Crystals that contain carbon: density of states near the Fermi level, bulk modulus and Young's modulus

The table below lists density of states near the Fermi level, bulk modulus and Young's modulus for 11 crystals that contain carbon. All values are calculated, using PBEsol in the unnamed code.

```
crystal,DOS within 0.2 eV of the Fermi level (states/eV per atom),bulk modulus (GPa),Young's modulus (GPa)
Mn6AlAuC2 (P4/mmm),0.666,207,290.91
ZrHfCO (P3m1),0.241,218,324.75
Nb4Si2CN (P-3m1),0.404,223,270.44
Ta2CS (R-3m),0.328,226,270.69
VWC2 (R3m),0.596,241,155.28
SiC (NiAs type),0.106,261,436.52
Mo2SiC (P-6m2),0.391,275,403.56
Ta2VCN2 (Pm),0.284,293,406.11
Ti2MoCN2 (P3m1),0.461,308,462.98
TiTaNb2C4 (P2/m),0.340,313,530.87
Nb4WC2N3 (P-6m2),0.346,339,522.65
```

Nb4WC2N3 has the highest bulk modulus, at 339 GPa. Mn6AlAuC2 has the lowest, at 207 GPa. There is a rough trend. A higher bulk modulus mostly comes with a higher Young's modulus. The trend breaks for VWC2 and Mn6AlAuC2. Their bulk moduli are 241 GPa and 207 GPa, their Young's moduli 155.28 GPa and 290.91 GPa. So VWC2 has the higher bulk modulus but a lower Young's modulus. Of these crystals, 4 contain nitrogen. Their mean bulk modulus is 291 GPa, against 249 GPa for the rest.